Calculated band gaps for crystals that contain gallium

This table holds calculated band gaps for 6 crystals that contain gallium. The method was PBEsol+D3(BJ), and the program was VASP 6.6.1. Before these calculations, all structures had been relaxed with PBE+D3(BJ). Mean atomic masses come from the formulas, not from the calculations.

```
crystal     structure  band gap (eV)  mean atomic mass (u)
GaSe         P6_3/mmc           0.71                 74.35
GaIn3Se2S2       P3m1           0.38                 79.53
Ga7InSe8         P3m1           0.54                 77.17
GaTe         P6_3/mmc           0.00                 98.66
GaInSeS          P3m1           0.50                 73.89
GaS          P6_3/mmc           1.46                 50.89
```

Where the mean atomic mass is higher, the band gap is mostly smaller. An exception is GaSe. Its mean atomic mass, 74.35 u, is higher than that of GaInSeS, 73.89 u, but its band gap, 0.71 eV, is larger than the 0.50 eV of GaInSeS. Band gap ranges from 0.00 eV for GaTe to 1.46 eV for GaS.

Calculated band gaps at the PBEsol+D3(BJ) level are usually smaller than measurements.